The values in this table are effective electron mass and band gap for 8 crystals of three elements, calculated in CP2K 2026.2 at the rev-vdW-DF2 level. All structures used here come from an earlier relaxation with r2SCAN.

| crystal | electron mass (mₑ) | band gap (eV) |
|---|---|---|
| CaSnO3 (cubic perovskite) | 0.2 | 1.636 |
| Cs2SiF6 (Fm-3m) | 0.5 | 6.955 |
| ScTaO4 (P2_1) | 2.1 | 3.180 |
| Tl2SiF6 (Fm-3m) | 0.5 | 4.776 |
| NaTaN2 (R-3m) | 0.6 | 1.435 |
| KCO2 (C2/m) | 3.3 | 3.437 |
| Si3SnO8 (P2/m) | 0.4 | 3.033 |
| Sc5InN6 (Cm) | 0.5 | 1.117 |

I could not see any consistent connection between the effective electron masses and the band gaps in this set. Among the crystals, 4 contain oxygen. Their average effective electron mass is 1.5 mₑ, against 0.5 mₑ for the rest of the table.